Calculations with vdW-DF-cx in SIESTA yielded the density of states near the Fermi level, work function and net spin moment per atom of 8 films with (001) faces, which are listed below. The crystal structures had previously been relaxed with PBEsol.

| crystal | crystal structure | film | DOS within 0.2 eV of the Fermi level (states/eV per atom) | work function (eV) | net moment per atom (μB) |
|---|---|---|---|---|---|
| FeCo2(001) | Cmcm | 6.1 Å | 1.2 | 4.8 | 1.9 |
| VO2(001) | P4_2/mnm | 7.0 Å | 0.5 | 4.6 | 0.2 |
| Nb4CrN5(001) | I4/mmm | 11.0 Å | 0.5 | 3.3 | 0.3 |
| MnCo3(001) | – | 8 Å, Mn at the surface | 1.4 | 4.8 | 1.8 |
| FeCo3(001) | – | 8 Å, Fe at the surface | 1.1 | 4.9 | 1.9 |
| NiPd3(001) | C2/c | 8.8 Å | 1.7 | 5.2 | 0.4 |
| Ni2Pt(001) | P2/m | 6.3 Å | 1.7 | 5.4 | 0.6 |
| Co(001) | fcc | 8.8 Å | 1.2 | 4.5 | 1.7 |

The work function ranges from 3.3 eV for Nb4CrN5(001) to 5.4 eV for Ni2Pt(001). In general, a higher density of states near the Fermi level is accompanied by a larger work function. One departure from the trend involves FeCo2(001) and FeCo3(001): FeCo2(001) has the higher density of states near the Fermi level of the two (1.2 states/eV per atom versus 1.1 states/eV per atom) but the smaller work function (4.8 eV versus 4.9 eV).